# Crystals of 5 elements: band gap and effective electron mass

For 10 crystals of 5 elements we calculated the band gap and effective electron mass with RPBE in SIESTA 5.4.2. The values are set out in the following table. All structures were first relaxed at the PBEsol level. The mean atomic mass is not a calculated result: it follows directly from the chemical formula.

| crystal | structure | mean atomic mass (u) | band gap (eV) | electron mass (mₑ) |
|---|---|---|---|---|
| Y2ScAlIn4N8 | P3m1 | 51 | 1.052 | 0.185 |
| MgCdGeSnO6 | R3 | 42 | 1.679 | 0.240 |
| MgZnGeSnO6 | R3 | 38 | 2.559 | 0.261 |
| MgZn3Si2Sn2O12 | R3 | 35 | 2.814 | 0.286 |
| MgZnSiSnO6 | R3 | 33 | 3.049 | 0.304 |
| KNaBi8I2O12 | Immm | 91 | 2.021 | 0.314 |
| Mg3ZnSi2Sn2O12 | R3 | 31 | 3.276 | 0.339 |
| Mg6ScAl2GaO12 | Pm | 23 | 3.345 | 0.353 |
| NaLiTaNbO6 | R3 | 40 | 3.152 | 1.217 |
| Li4ZrTiSi2O10 | P4mm | 21 | 3.313 | 2.041 |

Crystals whose band gap is larger mostly show a larger effective electron mass as well. MgZn3Si2Sn2O12 and KNaBi8I2O12 are an exception: the band gap of MgZn3Si2Sn2O12 is larger (2.814 eV against 2.021 eV), but its effective electron mass of 0.286 mₑ is smaller than that of KNaBi8I2O12 (0.314 mₑ). The 6 crystals that contain magnesium have a mean effective electron mass of 0.297 mₑ, against 0.939 mₑ for the remainder.